## Calculated lattice parameter b and mean nearest-neighbour distance of crystals of space group Cmmm that contain silicon

The table below lists the lattice parameter b and mean nearest-neighbour distance of 8 crystals of space group Cmmm that contain silicon. All values were calculated with revPBE in GPAW 26.7.0.

```
crystal  b (Å)  mean nearest-neighbour distance (Å)
TiSi      4.24                                2.648
NbSi      4.72                                2.608
Hf3SiO8   6.72                                1.952
SiSn3O8   6.66                                1.939
ZrSiO4    6.65                                1.881
HfSiO4    6.63                                1.879
TiSiO4    6.41                                1.855
SiGeO4    6.25                                1.838
```

Of the crystals in the table, Hf3SiO8 has the largest lattice parameter b, at 6.72 Å, and TiSi has the smallest, at 4.24 Å. No consistent pattern links the mean nearest-neighbour distance to the lattice parameter b here.